The table below gives the substitution energy, gap between filled and empty levels and distance to the site's neighbours of 12 point defects in crystals that contain barium. All values were calculated with HSE06 in the unnamed code.

| crystal | crystal structure | defect | substitution energy (eV) | gap between filled and empty levels (eV) | mean distance to neighbours (Å) |
|---|---|---|---|---|---|
| BaZrO3 | I4/mcm | Bi-doped, cell of 40 atoms | 9.13 | 0.000 | 2.1900 |
| Ba2LaNbO6 | C2/m | P-doped, cell of 40 atoms | 6.54 | 1.410 | 2.5409 |
| Ba2LaTaO6 | R-3 | N-doped, cell of 30 atoms | 5.42 | 2.004 | 2.0814 |
| BaTiO3 | R3m | Br-doped, cell of 35 atoms | 5.27 | 0.000 | 2.4882 |
| BaMgF4 | Cmc2_1 | Zn-doped, cell of 24 atoms | 3.52 | 8.374 | 2.0491 |
| BaAl2O4 | P6_322 | S-doped, cell of 42 atoms | 3.21 | 5.289 | 2.2485 |
| BaAl2Se2S2 | Cccm | As-doped, cell of 28 atoms | 2.89 | 1.220 | 2.4501 |
| BaSi2 | Pnma | Fe-doped, cell of 48 atoms | 2.27 | 0.650 | 2.5383 |
| Ba3SnO | Pm-3m | Si-doped, cell of 35 atoms | 1.35 | 0.000 | 3.8182 |
| Ba2SiTe4 | P2_1/m | La-doped, cell of 28 atoms | 1.19 | 0.000 | 3.3728 |
| BaScCuSe3 | Cmcm | Br-doped, cell of 36 atoms | 1.12 | 0.000 | 2.8235 |
| Ba3ZnN2O | P4/mmm | P-doped, cell of 28 atoms | -0.77 | 1.638 | 2.1254 |

No crystal in the table exceeds the distance to the site's neighbours of Si-doped Ba3SnO, which is 3.8182 Å, and none falls below that of Zn-doped BaMgF4, which is 2.0491 Å. As a rule, the gap between filled and empty levels is smaller where the distance to the site's neighbours is larger, though the rule is not strict. Compare P-doped Ba2LaNbO6 with Bi-doped BaZrO3. The distance to the site's neighbours of P-doped Ba2LaNbO6 is larger (2.5409 Å against 2.1900 Å), while its gap between filled and empty levels is larger (1.410 eV against 0.000 eV), contrary to the tendency. N-doped Ba2LaTaO6 and Zn-doped BaMgF4 have nearly the same distance to the site's neighbours (2.0814 Å and 2.0491 Å) but clearly different gap between filled and empty levels (2.004 eV and 8.374 eV).